The table below lists the c-axis product of resistivity and mean free path, density and basal-plane Drude plasma energy of 13 crystals of space group P-6m2, calculated with PBEsol in the unnamed code.

```
crystal  c-axis product of resistivity and mean free path (×10⁻¹⁶ Ω m²)  density (g/cm³)  basal-plane Drude plasma energy (eV)
IrRu5                                                              4.96           14.362                                  8.30
IrRu3                                                              5.71           15.234                                  8.35
Ru5Mo                                                              5.72           12.191                                  7.50
W2MoN3                                                             6.27           13.954                                  7.12
Ru3Mo                                                              6.46           11.988                                  7.33
AgAu2Sn                                                            9.67           12.184                                  7.31
InCuSn2                                                            9.90            7.585                                  8.27
TiTaRu2                                                           12.04           11.910                                  5.89
W2SiGe                                                            13.74           12.851                                  3.29
AgPd2Sn                                                           15.85            9.591                                  6.19
AlRu5                                                             22.73           10.987                                  6.87
LaAlSi                                                            68.85            4.823                                  1.89
VMoN2                                                            108.69            7.941                                  5.27
```

Crystals with a larger c-axis product of resistivity and mean free path tend to have a lower density, although the trend is not strict. This does not hold for W2SiGe and Ru3Mo. Although the c-axis product of resistivity and mean free path of W2SiGe is larger (13.74 ×10⁻¹⁶ Ω m² compared with 6.46 ×10⁻¹⁶ Ω m²), its density is higher (12.851 g/cm³ compared with 11.988 g/cm³). Of the crystals listed, 6 contain ruthenium. Their mean density is 12.779 g/cm³, while the others have a mean of 9.847 g/cm³. The highest density in the table belongs to IrRu3 (15.234 g/cm³), and the lowest to LaAlSi (4.823 g/cm³).